The following table gives calculated values of Poisson's ratio, mean nearest-neighbour distance and transverse speed of sound for 14 crystals of four elements. All calculations used PET-OMat-S and were run in UPET.

| crystal | structure | Poisson's ratio | mean nearest-neighbour distance (Å) | transverse speed of sound (km/s) |
|---|---|---|---|---|
| CoAg2SiTe4 | I-4 | 0.3666 | 2.6273 | 1.51 |
| Y4MgScIr2 | R-3m | 0.3630 | 3.0587 | 1.76 |
| GaInAg2Te4 | Ama2 | 0.3541 | 2.7281 | 1.44 |
| NiCu2AuSn2 | I4mm | 0.3500 | 2.5891 | 1.82 |
| Cs2NiBrCl5 | I4mm | 0.3359 | 2.5952 | 1.12 |
| NiPdPt2Si4 | Pm | 0.3347 | 2.3878 | 2.51 |
| CoNi4Pt3Si8 | Pm | 0.3291 | 2.3261 | 2.78 |
| Al2CuPSe2 | I-4m2 | 0.2931 | 2.4013 | 2.92 |
| In8SbAs2P5 | R3m | 0.2872 | 2.6092 | 2.27 |
| VAl2Fe4W | P4/mmm | 0.2810 | 2.4950 | 3.58 |
| Ga3InSbAs3 | Amm2 | 0.2617 | 2.5665 | 2.34 |
| TiNiW2Ge8 | Pm | 0.2546 | 2.5810 | 2.74 |
| Ti2MoSiC2 | P-6m2 | 0.2482 | 2.2109 | 4.70 |
| Ta2Nb2CN3 | P3m1 | 0.2401 | 2.2115 | 4.20 |

In general, the larger the mean nearest-neighbour distance, the lower the transverse speed of sound, although the trend is not strict. The trend does not hold for every pair. Y4MgScIr2 has the larger mean nearest-neighbour distance (3.0587 Å against 2.5952 Å), yet its transverse speed of sound is higher than that of Cs2NiBrCl5 (1.76 km/s against 1.12 km/s). Compare Cs2NiBrCl5 and TiNiW2Ge8. Their mean nearest-neighbour distances are close (2.5952 Å and 2.5810 Å), while their transverse speeds of sound are not (1.12 km/s and 2.74 km/s). Of all entries, Ti2MoSiC2 has the highest transverse speed of sound (4.70 km/s) and Cs2NiBrCl5 the lowest (1.12 km/s). Calculations of this kind do not show whether all of these crystals can be made. Some of them exist only on paper.